Results for crystals of four elements: volume per atom, formation energy and net spin moment per atom

We ran PBE+U calculations in VASP 6.6.1 for 10 crystals of four elements, and the table shows the resulting volume per atom, formation energy and net spin moment per atom. Mean atomic masses are taken from the formulas and are not part of the calculated output.

| crystal | structure | volume per atom (Å³) | formation energy (eV/atom) | mean atomic mass (u) | net moment per atom (μB) |
|---|---|---|---|---|---|
| VFeAgO4 | Imma | 12.39 | -1.67 | 39.81 | 0.57 |
| Li2Cr3NiO8 | R-3m | 10.32 | -2.03 | 25.47 | 0.57 |
| CaNiCuF6 | P-31c | 13.22 | -2.78 | 30.70 | 0.33 |
| Na2Zr2MnF14 | C2/m | 15.41 | -3.40 | 28.91 | 0.16 |
| Ba2GaNiF9 | P2_1 | 14.95 | -3.42 | 44.16 | 0.15 |
| Cr3NiCu4O8 | C2/m | 10.34 | -1.42 | 37.30 | 0.12 |
| CoAg2SnO4 | Pc | 15.62 | -1.10 | 57.17 | 0.00 |
| LaEuZn5Sn | Cmcm | 22.39 | -0.41 | 92.06 | 0.00 |
| MnFe3SnO7 | P6_3 | 12.10 | -1.65 | 37.76 | 0.00 |
| Mn2Al2Bi2O9 | Pbam | 13.57 | -2.37 | 48.39 | 0.00 |

If you split the table, the 3 crystals that contain tin come to a mean net spin moment per atom of 0.00 μB, compared with 0.27 μB for the rest. Looking at mean atomic mass and net spin moment per atom side by side, most crystals with a higher mean atomic mass show a smaller net spin moment per atom. The trend does not hold for VFeAgO4 and Na2Zr2MnF14. VFeAgO4 has a higher mean atomic mass than Na2Zr2MnF14 (39.81 u and 28.91 u). Its net spin moment per atom of 0.57 μB is still larger than the 0.16 μB of Na2Zr2MnF14.

Calculations of this kind do not show whether all of these crystals can actually be made, and some of them exist only on paper.